Crystals that contain indium: calculated estimated Vickers hardness, elastic constant C11 and Debye temperature

Table 1 lists the estimated Vickers hardness, elastic constant C11 and Debye temperature of 13 crystals that contain indium. I calculated all values with PBE in the unnamed plane-wave code.

```
crystal             estimated Vickers hardness (GPa)  C11 (GPa)  elastic Debye temperature (K)
Al2InSbP2 (P3m1)                                5.07     111.03                         333.40
GaIn4Sb5 (I-4m2)                                3.08      68.33                         197.18
Al3GaIn2Sb6 (P3m1)                              3.63      77.80                         233.37
InN (zinc blende)                               7.72     159.22                         367.97
GaIn2As2P (P3m1)                                4.50      97.42                         270.98
GaIn3As2P2 (R3m)                                4.63     101.99                         277.91
GaIn4P5 (I-4m2)                                 5.12     113.60                         310.03
AlIn2N3 (P3m1)                                  9.54     235.78                         452.61
In2SbP (P-4m2)                                  3.57      82.41                         227.03
Al2GaInSb4 (P-4m2)                              3.95      84.16                         245.14
GaIn4As5 (I-4m2)                                4.08      91.06                         245.51
InP (wurtzite)                                  4.65     103.99                         288.88
AlInSbP (R3m)                                   4.41      97.53                         282.25
```

As a rule, though not without exception, a crystal with a higher elastic constant C11 also has a higher estimated Vickers hardness here. The trend breaks down for In2SbP relative to Al3GaIn2Sb6. Its elastic constant C11 is higher, at 82.41 GPa against 77.80 GPa, but its estimated Vickers hardness is lower, at 3.57 GPa against 3.63 GPa.